The table below collects the band gap and volume per atom for 10 crystals that contain phosphorus, computed with r2SCAN in the unnamed plane-wave code. As for the mean atomic mass, that's read straight off the formula rather than computed.

```
crystal             band gap (eV)  volume per atom (Å³)  mean atomic mass (u)
Al5As2P3 (I-4m2)             1.78                21.452                 37.77
Hg6As3P (R-3m)               0.00                26.388                145.93
Al3GaAsP3 (Cm)               1.85                21.044                 39.81
CsRe2P2 (I4/mmm)             0.00                22.604                113.46
Al2SbP (R-3m)                0.00                19.554                 51.67
Al3In3Sb2AsP3 (P1)           0.19                26.031                 69.73
Ga6PN5 (P31m)                1.77                12.608                 43.28
Al2Ga2Sb3P (Cmm2)            0.50                26.745                 73.71
Ag2AsPN4 (I-4)               1.65                11.882                 47.21
Ga3Bi2P (Imm2)               0.00                27.522                109.68
```

There's a trend here: go to a larger volume per atom and the mean atomic mass tends to be higher too. Take Al5As2P3 and Ag2AsPN4, though. The volume per atom of Al5As2P3 is larger, 21.452 Å³ to 11.882 Å³, but its mean atomic mass, at 37.77 u, is lower than the 47.21 u of Ag2AsPN4. Look at Hg6As3P and Al2Ga2Sb3P. Their volume per atom is nearly the same (26.388 Å³, 26.745 Å³), but the mean atomic mass is not: 145.93 u for Hg6As3P, 73.71 u for Al2Ga2Sb3P. Nothing in the table has a volume per atom above that of Ga3Bi2P, 27.522 Å³, or below that of Ag2AsPN4, 11.882 Å³.